# Sheets that contain hydrogen: minimum direct gap, effective electron mass and layer spacing

The 6 sheets that contain hydrogen in the following table are characterised by their minimum direct gap, effective electron mass and layer spacing, each value being the result of a calculation with rev-vdW-DF2 in VASP.

| crystal | form | minimum direct gap (eV) | electron mass (mₑ) | layer spacing (Å) |
|---|---|---|---|---|
| ScHO2 | 2 layers | 3.9 | 0.92 | 6.5165 |
| MgH2O2 | 3 layers | 3.1 | 0.84 | 4.6668 |
| As3H5O10 | 2 layers | 3.2 | 0.62 | 5.4491 |
| CdH2O2 | 3 layers | 1.8 | 0.31 | 4.6290 |
| Si3H | 2 layers | 1.4 | 0.22 | 11.3909 |
| GeH | 3 layers | 0.8 | 0.04 | 5.0076 |

The largest effective electron mass in the table belongs to ScHO2 and the smallest to GeH, the two values being 0.92 mₑ and 0.04 mₑ. The effective electron mass and the minimum direct gap tend to go together: where the effective electron mass is larger, the minimum direct gap is mostly larger as well. A departure from this tendency is seen for MgH2O2 and As3H5O10. Of the two, MgH2O2 has the larger effective electron mass, 0.84 mₑ compared with 0.62 mₑ, whereas its minimum direct gap, 3.1 eV, is smaller than the 3.2 eV of As3H5O10.